# Density, volume per atom and band gap of crystals of 5 elements

Calculation setup: PBEsol, code unnamed. The table gives density, volume per atom and band gap for 10 crystals of 5 elements.

<table>
<tr><th>crystal</th><th>density (g/cm³)</th><th>volume per atom (Å³)</th><th>band gap (eV)</th></tr>
<tr><td>Zr2Hf3Ti5Ta3Mo3 (P1)</td><td>10.4</td><td>17.92</td><td>0.00</td></tr>
<tr><td>MgZnBe5CdTe8 (P1)</td><td>5.2</td><td>25.39</td><td>1.68</td></tr>
<tr><td>KCdCO3F (P-6m2)</td><td>3.9</td><td>13.87</td><td>1.92</td></tr>
<tr><td>MgZnBe5CdTe8 (Cm)</td><td>5.2</td><td>25.41</td><td>1.60</td></tr>
<tr><td>Zn2Be7CdSe5O5 (P1)</td><td>4.8</td><td>13.60</td><td>1.47</td></tr>
<tr><td>BaZrNbInO6 (F-43m)</td><td>6.4</td><td>13.85</td><td>0.54</td></tr>
<tr><td>KCaInWO6 (F-43m)</td><td>6.0</td><td>13.03</td><td>3.13</td></tr>
<tr><td>BaZnBO3F (P-6)</td><td>5.0</td><td>13.42</td><td>3.72</td></tr>
<tr><td>Hf3Al3W2Mo2N10 (P1)</td><td>10.9</td><td>9.98</td><td>0.00</td></tr>
<tr><td>AlGaInBAs4 (Cm)</td><td>5.0</td><td>21.48</td><td>0.13</td></tr>
</table>

The volume per atom of MgZnBe5CdTe8 (Cm) is the largest in the set (25.41 Å³), and that of Hf3Al3W2Mo2N10 is the smallest (9.98 Å³). Density and volume per atom show no clear relation in this table. Take the mean atomic mass in u, divide by the volume per atom in Å³, and multiply by 1.6605. That gives the density in g/cm³. The 3 crystals that contain beryllium have a mean volume per atom of 21.47 Å³, the rest a mean of 14.79 Å³.